## Computed maximum gap near the Fermi level and defect formation energy for lithium interstitials

We calculated the maximum gap near the Fermi level and defect formation energy of 8 lithium interstitials. The method was PBE, and the runs were done in GPAW.

| crystal | crystal structure | defect | max. gap near the Fermi level (eV) | defect formation energy (eV) |
|---|---|---|---|---|
| Si | diamond | Li interstitial, cell of 33 atoms | 0.60 | 0.3 |
| TiPtSi | half-Heusler | Li interstitial, cell of 25 atoms | 0.92 | 0.3 |
| AlSb | zinc blende | Li interstitial, cell of 33 atoms | 1.20 | 0.4 |
| AlAs | zinc blende | Li interstitial, cell of 33 atoms | 1.44 | 0.5 |
| Zn2SeS | P-4m2 | Li interstitial, cell of 33 atoms | 1.45 | 0.6 |
| SiC | wurtzite | Li interstitial, cell of 37 atoms | 2.18 | 3.3 |
| Li2BrCl | P4/mmm | Li interstitial, cell of 33 atoms | 4.33 | 2.1 |
| LiCl | rock salt | Li interstitial, cell of 55 atoms | 6.22 | 3.2 |

The Li interstitial in LiCl has the largest maximum gap near the Fermi level here, 6.22 eV. The Li interstitial in Si has the smallest, 0.60 eV. Put the maximum gap near the Fermi level next to the defect formation energy. Where the maximum gap near the Fermi level is larger, the defect formation energy is mostly higher as well. Not every pair follows this. For the Li interstitial in Li2BrCl, the maximum gap near the Fermi level is 4.33 eV, above the 2.18 eV of the Li interstitial in SiC. But the defect formation energy of the Li interstitial in Li2BrCl is 2.1 eV, which is lower than the 3.3 eV of the Li interstitial in SiC. Now split the table. 3 crystals contain silicon. Their mean maximum gap near the Fermi level is 1.23 eV. The others average 2.93 eV.